**Results for crystals that contain cadmium: density, volume per atom and elastic constant C11**

I have now computed density, volume per atom and elastic constant C11 for 12 crystals that contain cadmium with Stillinger-Weber, running LAMMPS 22 Jul 2025, and the results are collected in the following table.

```
crystal	structure	density (g/cm³)	volume per atom (Å³)	C11 (GPa)
ZnCd4Te3S2	R3m	5.513	29.0	81.2
Zn2Cd3Te5	R3m	5.817	31.6	81.6
ZnCdTe2	R3m	5.795	31.0	83.7
Cd4TeSe2S	P-42m	5.602	28.4	84.0
Cd4TeSe3	P3m1	5.795	29.2	85.3
Cd4Hg4TeSe4S3	R3m	6.763	27.5	91.0
Cd4HgSe5	R3m	6.248	27.8	93.9
Cd5Hg2TeS6	R3m	5.839	26.1	107.3
Zn5CdSe6	P3m1	5.368	23.5	109.3
Zn2CdHgS4	P-42m	5.339	22.2	110.4
Zn3Cd3SeS5	P3m1	4.714	22.7	129.9
Zn3Cd2TeS4	R3m	4.818	23.3	152.8
```

Among these results, ZnCd4Te3S2 has the lowest elastic constant C11 (81.2 GPa) and Zn3Cd2TeS4 the highest elastic constant C11 (152.8 GPa). Broadly, a crystal with a higher elastic constant C11 has a smaller volume per atom in these results. The trend does not hold for ZnCdTe2 and ZnCd4Te3S2. Although the elastic constant C11 of ZnCdTe2 is higher (83.7 GPa compared with 81.2 GPa), its volume per atom of 31.0 Å³ is larger than the 29.0 Å³ of ZnCd4Te3S2.